The following table summarizes the band gap, elastic constant C33 and maximum zone-centre phonon frequency without LO shift of 8 crystals that contain zinc, as calculated with CP2K 2026.2 at the LDA level.

| crystal | structure | band gap (eV) | C33 (GPa) | max. phonon at Γ, no LO shift (cm⁻¹) |
|---|---|---|---|---|
| ZnNiSn2 | P-3m1 | 0.00 | 182 | 241 |
| Zn2Sn2TeSe3 | P4/mmm | 0.00 | 130 | 154 |
| ZnSnO2 | I4mm | 1.26 | 169 | 541 |
| ZnHgS2 | P6_3mc | 0.32 | 134 | 344 |
| ZnPbTe2 | P6_3mc | 0.21 | 34 | 215 |
| Zn2GeTe3 | P3m1 | 0.60 | 72 | 201 |
| MgZnTe2 | R3m | 1.32 | 81 | 267 |
| Mg2ZnCdO4 | P3m1 | 0.84 | 194 | 630 |

The highest maximum zone-centre phonon frequency without LO shift in the table is found for Mg2ZnCdO4 (630 cm⁻¹), and the lowest for Zn2Sn2TeSe3 (154 cm⁻¹). On the whole, crystals with a higher maximum zone-centre phonon frequency without LO shift are found to have a higher elastic constant C33. An exception is found for ZnHgS2 and ZnNiSn2. The maximum zone-centre phonon frequency without LO shift of ZnHgS2 is higher (344 cm⁻¹ against 241 cm⁻¹), yet its elastic constant C33 is lower (134 GPa against 182 GPa). The mean maximum zone-centre phonon frequency without LO shift amounts to 209 cm⁻¹ for the 4 crystals that contain tellurium and to 439 cm⁻¹ for the others.